## Poisson's ratio and transverse speed of sound of crystals that contain tellurium

The table below lists Poisson's ratio and transverse speed of sound for 16 crystals that contain tellurium. These are calculated values, obtained with PBEsol using the unnamed code.

| crystal | structure | Poisson's ratio | transverse speed of sound (km/s) |
|---|---|---|---|
| Ag2SnTe2Se | Cmc2_1 | 0.3779 | 1.432 |
| GeSn2Te4 | C2/m | 0.3258 | 1.488 |
| CdAg2SnTe3S | Cc | 0.3630 | 1.519 |
| InAgTeSe | Pmm2 | 0.3708 | 1.527 |
| ZnAu2GeTe4 | I-4 | 0.3477 | 1.587 |
| Cd6Te3SeS2 | P31m | 0.3639 | 1.594 |
| Mg2ZnCdTe4 | Pm | 0.3463 | 1.697 |
| LiAl3Ag2Te6 | P31m | 0.3519 | 1.705 |
| Cd3PbTe4 | Pm-3m | 0.3021 | 1.761 |
| Sn2TeS3 | R-3m | 0.2767 | 1.982 |
| Ga2CuAgTeSe3 | P1 | 0.3315 | 2.004 |
| Th4As3PTe4 | I-42m | 0.2956 | 2.122 |
| Zn4Te2SeS | P3m1 | 0.3036 | 2.210 |
| Ba2CuTeO6 | I4/mmm | 0.3271 | 2.330 |
| FeTeO4F | C2/c | 0.2354 | 2.457 |
| FeTeSe | Pmn2_1 | 0.2066 | 3.331 |

The highest Poisson's ratio in the table belongs to Ag2SnTe2Se (0.3779), and the lowest to FeTeSe (0.2066). On the whole, the Poisson's ratio goes down as the transverse speed of sound goes up: where the transverse speed of sound is higher, the Poisson's ratio is usually lower. LiAl3Ag2Te6 and GeSn2Te4 are a case where the trend breaks. Although LiAl3Ag2Te6 has the higher transverse speed of sound, at 1.705 km/s versus 1.488 km/s, its Poisson's ratio is higher, at 0.3519 versus 0.3258.